# Data set of maximum gap near the Fermi level and maximum shift of a host atom for point defects in crystals that contain gallium

For 8 point defects in crystals that contain gallium, the table reports the maximum gap near the Fermi level and maximum shift of a host atom. These are calculated values: GPAW was used with PBE+D3(BJ) throughout.

\begin{tabular}{lrrrr}
\hline
crystal & crystal structure & defect & max. gap near the Fermi level (eV) & max. shift of a host atom (Å) \\
\hline
GaTeCl & Pnnm & Te interstitial, cell of 25 atoms & 1.37 & 2.04 \\
GaInS2 & R3m & In-on-Ga antisite, cell of 28 atoms & 1.01 & 0.16 \\
Ga3In5Se5S3 & Cm & Se vacancy (site 4 of 5), cell of 31 atoms & 0.68 & 0.82 \\
GaInSeS & P-6m2 & Se vacancy, cell of 31 atoms & 0.65 & 0.28 \\
GaSe & R3m & Se-on-Ga antisite (site 2 of 2), cell of 28 atoms & 0.62 & 0.25 \\
Ga4TeSe3 & P3m1 & Te-on-Se antisite (site 3 of 3), cell of 32 atoms & 0.54 & 0.06 \\
Ga2TeSe & P-6m2 & Se interstitial, cell of 33 atoms & 0.41 & 0.90 \\
GaInSe2 & R3m & In interstitial, −1.6\% biaxial strain in the (0001) plane, cell of 29 atoms & 0.27 & 0.32 \\
\hline
\end{tabular}

Comparing the maximum shift of a host atom with the maximum gap near the Fermi level across the table, no clear pattern appears. The maximum shift of a host atom ranges from 0.06 Å for the Te-on-Se antisite in Ga4TeSe3 to 2.04 Å for the Te interstitial in GaTeCl.